**Worked example with crystals that contain tin and their band gaps**

We calculated the band gaps for 11 crystals that contain tin and collected the results in the table below. The method was PBEsol, and the program was Quantum ESPRESSO. As a first step, done beforehand, the crystal structures had been relaxed with LDA. We did not calculate the mean atomic mass. It came straight from the formula of each crystal.

```json
[
  {"crystal": "K2WSnF12 (Cmmm)", "mean atomic mass (u)": 38, "band gap (eV)": 2.227},
  {"crystal": "Sn3N4 (P6_3/m)", "mean atomic mass (u)": 59, "band gap (eV)": 0.265},
  {"crystal": "Hf3SnO8 (P3m1)", "mean atomic mass (u)": 65, "band gap (eV)": 4.023},
  {"crystal": "SnC (wurtzite)", "mean atomic mass (u)": 65, "band gap (eV)": 1.109},
  {"crystal": "TiSnPb2O6 (I4/m)", "mean atomic mass (u)": 68, "band gap (eV)": 2.330},
  {"crystal": "SiGe2Sn (R3m)", "mean atomic mass (u)": 73, "band gap (eV)": 0.000},
  {"crystal": "Co2NiSn2 (P3m1)", "mean atomic mass (u)": 83, "band gap (eV)": 0.000},
  {"crystal": "MnCoAgSn (F-43m)", "mean atomic mass (u)": 85, "band gap (eV)": 0.000},
  {"crystal": "MoSn2 (P6_222)", "mean atomic mass (u)": 111, "band gap (eV)": 0.188},
  {"crystal": "InAgSn (Cm)", "mean atomic mass (u)": 114, "band gap (eV)": 0.000},
  {"crystal": "InAuSn2 (P-3m1)", "mean atomic mass (u)": 137, "band gap (eV)": 0.000}
]
```

Next we compared the mean atomic mass with the band gap. Crystals with a higher mean atomic mass mostly had a smaller band gap, though not in every case. The trend breaks for TiSnPb2O6 and Sn3N4. Although the mean atomic mass of TiSnPb2O6 is higher (68 u, compared with 59 u for Sn3N4), the band gap of TiSnPb2O6 is larger (2.330 eV, compared with 0.265 eV).